**Bulk modulus, density, effective hole mass and effective electron mass for a set of crystals that contain silver**

The following 7 crystals that contain silver were calculated with PBEsol, using Quantum ESPRESSO 7.5. For each crystal the table shows the bulk modulus, density, effective hole mass and effective electron mass.

```
crystal    structure  bulk modulus (GPa)  density (g/cm³)  hole mass (mₑ)  electron mass (mₑ)
LiTa2AgO6        R32                 167             8.36            1.87                0.61
KY2AgO4         C2/m                  98             5.45            1.80                0.44
AgPN2          I-42d                 200             6.35            1.30                0.46
BaAgSF        P4/nmm                  61             6.05            0.77                0.35
NaAgCl2       P4/mmm                  41             4.02            0.65                0.29
LiAg3Br4       Pm-3m                  47             5.99            0.56                0.20
Li3AgCl4       Pm-3m                  41             3.11            0.53                0.32
```

The density and the bulk modulus tend to go together in this table: a higher density usually comes with a higher bulk modulus. The trend does not hold for LiTa2AgO6 and AgPN2. The density is 8.36 g/cm³ for LiTa2AgO6 and 6.35 g/cm³ for AgPN2, while the bulk modulus is 167 GPa and 200 GPa respectively, so the bulk modulus of LiTa2AgO6 is lower. A word of caution: calculations like these cannot show whether all of these crystals can be made, and a few of them exist only on paper.